# Calculated band gaps of crystals of space group Cmmm that contain oxygen

Using LDA in FLEUR, we calculated the band gaps of 12 crystals of space group Cmmm that contain oxygen, and the results are collected in the table below. Before any of these values were calculated, the structures were relaxed using PBEsol. The mean atomic mass in the table is not a calculated result, but follows directly from each formula.

```
crystal     band gap (eV)  mean atomic mass (u)
TiVO4                 0.0                    27
BaCa2Ti3O9            1.8                    34
SnSiO4                2.1                    35
SiTeO4                0.2                    37
NbAsO4                0.4                    39
NbSbO4                0.4                    46
HfTi2TaO8             0.0                    49
Fe2Ni2O               0.0                    49
TaAsO4                0.8                    53
BaTi3Pb2O9            1.6                    56
NbBiO4                1.3                    61
TaBiO4                1.7                    76
```

In this table, the mean atomic mass does not rise or fall in any consistent way with the band gap.